This table covers 13 phosphorus-doped crystals. The maximum gap near the Fermi level and distance to the site's neighbours shown for each were calculated with r2SCAN+D3(BJ)-ATM, with the unnamed plane-wave code as the code.

```
crystal	crystal structure	defect	max. gap near the Fermi level (eV)	mean distance to neighbours (Å)
CsCuC2	P4_2/mmc	P-doped, cell of 32 atoms	1.181	1.6257
GeO2	Pbcn	P-doped, cell of 24 atoms	1.193	2.0444
AlN	zinc blende	P-doped, cell of 54 atoms	2.818	2.1641
InSiTe3	P-31m	P-doped, cell of 30 atoms	0.657	2.2159
NbAlO4	C2/m	P-doped, cell of 48 atoms	1.351	2.2740
LiNbO2	P6_3/mmc	P-doped, cell of 32 atoms	1.469	2.3138
MgO	I4/mmm	P-doped, +0.8% biaxial strain in the (001) plane, cell of 54 atoms	3.397	2.3189
Zn6TeSe3S2	P2	P-doped, cell of 24 atoms	0.876	2.3396
MoSe2	R3m	P-doped, −0.75% biaxial strain in the (0001) plane, cell of 36 atoms	0.935	2.3964
W2SeS3	P3m1	P-doped, cell of 24 atoms	0.847	2.4188
AlCdBiTe	R3m	P-doped, cell of 28 atoms	0.496	2.4549
Sb2TeSe2	R3m	P-doped, cell of 35 atoms	0.496	2.8598
Ca3SiO	Imma	P-doped, cell of 40 atoms	0.373	3.3249
```

For the distance to the site's neighbours, the range runs from 1.6257 Å for P-doped CsCuC2 up to 3.3249 Å for P-doped Ca3SiO. There is a tendency for a larger distance to the site's neighbours to come with a smaller maximum gap near the Fermi level, with some exceptions. The trend does not hold for P-doped MgO and P-doped CsCuC2. The distance to the site's neighbours is 2.3189 Å for P-doped MgO and 1.6257 Å for P-doped CsCuC2, while the maximum gap near the Fermi level is 3.397 eV for P-doped MgO, which is larger than the 1.181 eV of P-doped CsCuC2. The same happens with P-doped MoSe2 and P-doped InSiTe3. The distance to the site's neighbours of P-doped MoSe2, at 2.3964 Å, is larger than the 2.2159 Å of P-doped InSiTe3, but the maximum gap near the Fermi level of P-doped MoSe2 is larger, at 0.935 eV against 0.657 eV. For P-doped MgO the distance to the site's neighbours is 2.3189 Å and for P-doped Zn6TeSe3S2 it is 2.3396 Å, which is nearly the same. The maximum gaps near the Fermi level differ clearly, though, at 3.397 eV and 0.876 eV.